Calculated mean nearest-neighbour distance, Debye temperature and isotopically pure lattice thermal conductivity at 300 K for crystals that contain zinc

Here we compare 10 crystals that contain zinc. We calculate their mean nearest-neighbour distance, Debye temperature and isotopically pure lattice thermal conductivity at 300 K with PBEsol, using VASP.

```
crystal           mean nearest-neighbour distance (Å)  elastic Debye temperature (K)  lattice thermal conductivity at 300 K, single isotopes (W/(m K))
ZnCd2Te3 (Imm2)                                 2.691                            178                                                              5.38
Zn4Se3O (P-43m)                                 2.194                            285                                                              7.53
ZnSnAs2 (P-4m2)                                 2.492                            270                                                             19.06
ZnSnSb2 (I-42d)                                 2.676                            215                                                             10.46
ZnIn2O4 (spinel)                                2.068                            428                                                             18.25
NaZnP (P4/nmm)                                  2.637                            356                                                              3.28
Zn4TeS3 (P-43m)                                 2.378                            307                                                             15.80
Mg3ZnS4 (P-43m)                                 2.380                            344                                                             15.48
MgZn3O4 (Pm-3m)                                 2.130                            574                                                             12.22
ZnS (P6_3mc)                                    2.320                            356                                                             39.15
```

The mean nearest-neighbour distance and the Debye temperature mostly move in opposite directions in this table. NaZnP and Zn4Se3O break the tendency. The mean nearest-neighbour distance is larger for NaZnP (2.637 Å, against 2.194 Å), while the Debye temperature is higher for NaZnP (356 K, against 285 K). On average, the Debye temperature is 429 K for the 3 crystals that contain oxygen and 289 K for the others. The Debye temperature ranges from 178 K for ZnCd2Te3 to 574 K for MgZn3O4.